### Defect formation energy and gap between filled and empty levels of point defects in crystals that contain titanium

The table lists defect formation energy and gap between filled and empty levels for 13 point defects in crystals that contain titanium, all calculated with PBEsol in the unnamed plane-wave code.

```
crystal	crystal structure	defect	defect formation energy (eV)	gap between filled and empty levels (eV)
La2Ti2O7	Cmc2_1	O interstitial, cell of 45 atoms	1.0	2.846
ZrTiO4	Pmc2_1	Ti-on-Zr antisite, cell of 24 atoms	0.6	2.708
TiSiN2O	Cc	Si-on-Ti antisite, cell of 40 atoms	0.5	2.467
Ba2TiSnO6	Amm2	Sn-on-Ti antisite, cell of 40 atoms	4.6	2.353
Mg2TiGeO6	R3	Ge interstitial, cell of 41 atoms	5.1	1.528
ZrTiPb2O6	Pmm2	Pb vacancy, cell of 29 atoms	3.8	1.146
ZrTi2Pb3O9	Cm	Ti vacancy (6-fold site), cell of 29 atoms	12.1	0.732
PbTiO3	P4mm	Pb vacancy, +2% biaxial strain in the (001) plane, cell of 39 atoms	4.5	0.000
Ti3PbO8	Cmmm	Ti vacancy (site 1 of 2), cell of 23 atoms	15.1	0.000
ZrHf2TiO8	P-42m	Cu interstitial, cell of 49 atoms	4.6	0.000
Y2Ti2O7	Fd-3m	Ti vacancy, cell of 43 atoms	15.4	0.000
ZrTi3O8	Pmm2	O vacancy (site 5 of 6), cell of 47 atoms	5.6	0.000
Ca2Ti2MnO8	C2/m	O vacancy (next to 2 Ti), cell of 25 atoms	5.7	0.000
```

A tendency is clear: where the defect formation energy is higher, the gap between filled and empty levels is mostly smaller. The Ti vacancy in ZrTi2Pb3O9 runs against this: its defect formation energy is higher than that of the Pb vacancy in PbTiO3 (12.1 eV against 4.5 eV), yet its gap between filled and empty levels, 0.732 eV, is larger than the 0.000 eV of the Pb vacancy in PbTiO3.

For these energies, the defects are neutral and the pure elements serve as the source and sink of atoms.